**Calculated mean nearest-neighbour distance and effective electron mass of sheets that contain sulfur**

With PBE+D3(BJ) in GPAW, the mean nearest-neighbour distance and effective electron mass were calculated for 9 sheets that contain sulfur. The table collects the results.

| crystal | form | mean nearest-neighbour distance (Å) | electron mass (mₑ) |
|---|---|---|---|
| InS | 2 layers | 2.530 | 0.219 |
| Cu2WSe2S2 | 2 layers | 2.298 | 1.333 |
| NbSeSBr2 | 2 layers | 2.457 | 1.196 |
| GaS | single layer | 2.357 | 0.216 |
| GeS2 | 2 layers | 2.253 | 0.258 |
| Bi2Te2S | single layer | 3.006 | 0.097 |
| In2SeS | 2 layers | 2.593 | 0.186 |
| In3Se2S | 2 layers | 2.594 | 0.173 |
| Ga2In2Se3S | 2 layers | 2.481 | 0.154 |

A larger mean nearest-neighbour distance usually comes with a smaller effective electron mass in this table, with some exceptions. For In2SeS and Ga2In2Se3S the tendency is reversed: mean nearest-neighbour distance 2.593 Å against 2.481 Å, effective electron mass 0.186 mₑ against 0.154 mₑ, so In2SeS has the larger mean nearest-neighbour distance but the larger effective electron mass. The 4 crystals that contain indium have a mean effective electron mass of 0.183 mₑ. For the others, the mean is 0.620 mₑ.